I ran PBEsol calculations in the unnamed plane-wave code on 6 crystals of space group P-4m2, and the table below collects their Young's modulus and density.

```
crystal,Young's modulus (GPa),density (g/cm³)
TaPt2Mo5,265.18,14.062
Hf2SiGeS2,232.42,8.738
Nb5VNi2,222.64,8.562
Ti2Al2Cu2PdPt,125.76,8.529
In2Ag2SnSb,15.36,7.763
CuAgBr2,19.51,5.493
```

On the whole, the density follows the Young's modulus: a higher Young's modulus mostly comes with a higher density. Compare CuAgBr2 with In2Ag2SnSb: CuAgBr2 has the higher Young's modulus (19.51 GPa versus 15.36 GPa), but a density (5.493 g/cm³) that is lower than that of In2Ag2SnSb (7.763 g/cm³). The density is highest for TaPt2Mo5 and lowest for CuAgBr2, at 14.062 g/cm³ and 5.493 g/cm³ respectively.